Effective hole mass, band gap and effective electron mass for a set of crystals that contain selenium

For 9 crystals that contain selenium I calculated the effective hole mass, band gap and effective electron mass with PBEsol+D3(BJ), running the calculations in SIESTA. The table lists the results. Before these calculations, the crystal structures were relaxed with r2SCAN+D3(BJ). The mean atomic mass is not a result of the calculations. It follows directly from each formula.

```
crystal              hole mass (mₑ)  band gap (eV)  mean atomic mass (u)  electron mass (mₑ)
Hg3AsSe3SI (P6_3mc)             1.3           1.40                119.17               0.212
Ga4SeS3 (Cm)                    0.4           1.37                 56.76               0.171
AlSe (C2/m)                     0.4           1.19                 52.98               0.435
Ga7InSe7S (P3m1)                0.3           0.87                 74.23               0.124
Al4TeSe2S (P3m1)                0.3           0.67                 53.19               0.469
GaInSe2 (P-6m2)                 0.2           0.54                 85.62               0.091
GaIn3Se2S2 (R3m)                0.3           0.50                 79.53               0.133
Ga4TeSe2S (P3m1)                0.3           0.47                 74.56               0.134
In4Se3S (Pm)                    0.2           0.44                 91.03               0.086
```

On the whole, a larger effective hole mass goes with a larger band gap in this table. This does not hold for Ga4TeSe2S and GaInSe2: Ga4TeSe2S has the larger effective hole mass of the two, 0.3 mₑ against 0.2 mₑ, and still the smaller band gap, 0.47 eV against 0.54 eV. The band gap is largest for Hg3AsSe3SI, at 1.40 eV, and smallest for In4Se3S, at 0.44 eV. The 4 crystals that contain indium have a mean band gap of 0.59 eV, the others one of 1.02 eV. I should point out that these calculations say nothing about whether every crystal listed can actually be made. Some are known only on paper.